## Calculated Young's modulus, Poisson's ratio, refractive index and static permittivity of crystals that contain nitrogen

The table lists the Young's modulus, Poisson's ratio, refractive index and static permittivity of 7 crystals that contain nitrogen, as calculated with PBE in the unnamed code.

```
crystal            Young's modulus (GPa)  Poisson's ratio  long-wavelength refractive index  static relative permittivity
Sc2AlGaN4 (Cm)                       307             0.24                              2.95                          63.9
ScInN2 (Fd-3m)                       253             0.26                              3.06                          50.8
GaN (zinc blende)                    257             0.25                              2.48                          11.0
Zn4Si3GeN8 (P1)                      215             0.28                              2.28                          10.0
Si4GeSnN8 (Pm)                       218             0.31                              2.18                           9.7
Mg2SiSnN4 (I-4)                      196             0.27                              2.30                           9.7
Si9Ge3N16 (P1)                       299             0.26                              2.12                           8.6
```

The table shows a tendency for the Poisson's ratio to be lower in crystals whose Young's modulus is higher. One exception concerns Si4GeSnN8 and Mg2SiSnN4. The Young's modulus is higher for Si4GeSnN8 (218 GPa) than for Mg2SiSnN4 (196 GPa), while the Poisson's ratio of Si4GeSnN8, at 0.31, is higher than that of Mg2SiSnN4, at 0.27. The 4 crystals that contain silicon have a mean Young's modulus of 232 GPa, while the others have a mean of 272 GPa. The highest Young's modulus in the table belongs to Sc2AlGaN4, at 307 GPa, and the lowest to Mg2SiSnN4, at 196 GPa.